Density and volume per atom of crystals of four elements

For 10 crystals of four elements, the density and volume per atom were calculated with PET-MAD-S 1.6 in UPET and are given in the table. The mean atomic mass is not a calculated result. It follows from the formula.

```json
[
  {"crystal": "Mg3ZnSeS3 (Pmm2)", "mean atomic mass (u)": 39.18, "density (g/cm³)": 2.9, "volume per atom (Å³)": 22.69},
  {"crystal": "AlAuSb4O12 (P2/m)", "mean atomic mass (u)": 50.17, "density (g/cm³)": 6.9, "volume per atom (Å³)": 12.07},
  {"crystal": "TiTaNbSi6 (P2)", "mean atomic mass (u)": 54.47, "density (g/cm³)": 6.4, "volume per atom (Å³)": 14.20},
  {"crystal": "CoNiSiGe (P2_1)", "mean atomic mass (u)": 54.59, "density (g/cm³)": 7.9, "volume per atom (Å³)": 11.50},
  {"crystal": "Ga3InAsN3 (P3m1)", "mean atomic mass (u)": 55.12, "density (g/cm³)": 6.2, "volume per atom (Å³)": 14.86},
  {"crystal": "LiPb2IO6 (Fm-3m)", "mean atomic mass (u)": 64.42, "density (g/cm³)": 8.3, "volume per atom (Å³)": 12.85},
  {"crystal": "Hf2TiWSi8 (C222)", "mean atomic mass (u)": 67.78, "density (g/cm³)": 7.6, "volume per atom (Å³)": 14.76},
  {"crystal": "Sc2GeTe2Se2 (Imm2)", "mean atomic mass (u)": 82.24, "density (g/cm³)": 5.1, "volume per atom (Å³)": 26.65},
  {"crystal": "Al2CuAgTe4 (Aem2)", "mean atomic mass (u)": 91.97, "density (g/cm³)": 5.2, "volume per atom (Å³)": 29.20},
  {"crystal": "GeSnTeSe (Pmm2)", "mean atomic mass (u)": 99.48, "density (g/cm³)": 5.7, "volume per atom (Å³)": 28.86}
]
```

Density and volume per atom tend to move in opposite directions in this table. The tendency fails for Al2CuAgTe4 and Mg3ZnSeS3. Although Al2CuAgTe4 has the higher density (5.2 g/cm³ against 2.9 g/cm³), its volume per atom is larger (29.20 Å³ against 22.69 Å³). The mean atomic mass of Al2CuAgTe4 is 91.97 u, that of Mg3ZnSeS3 only 39.18 u. This outweighs the larger volume per atom of Al2CuAgTe4, which is therefore the denser crystal. Mean volume per atom: 28.24 Å³ for the 3 crystals that contain tellurium, 14.70 Å³ for the rest.